## Results for crystals of space group R3: effective hole mass, effective electron mass and mean nearest-neighbour distance

The following table holds the effective hole mass, effective electron mass and mean nearest-neighbour distance of 6 crystals of space group R3. Each value was obtained from a PBE calculation in Quantum ESPRESSO.

```
crystal         hole mass (mₑ)  electron mass (mₑ)  mean nearest-neighbour distance (Å)
Li2TaPO6                  2.29               1.211                                1.803
MgSeO                     1.11               0.859                                1.995
Ba3Mg2HgB3O9F3            2.76               0.787                                1.764
Al3BiO6                   1.90               0.632                                1.939
Li2TaNbSe6                0.46               0.356                                2.516
Sc2AlGa3In2O12            4.86               0.304                                1.976
```

The effective hole mass and the mean nearest-neighbour distance broadly run in opposite directions. One exception is Sc2AlGa3In2O12. Its effective hole mass of 4.86 mₑ exceeds the 2.29 mₑ of Li2TaPO6, but its mean nearest-neighbour distance (1.976 Å) is larger than that of Li2TaPO6 (1.803 Å). Of all crystals in the table, Li2TaNbSe6 has the largest mean nearest-neighbour distance, at 2.516 Å. The smallest mean nearest-neighbour distance belongs to Ba3Mg2HgB3O9F3, at 1.764 Å.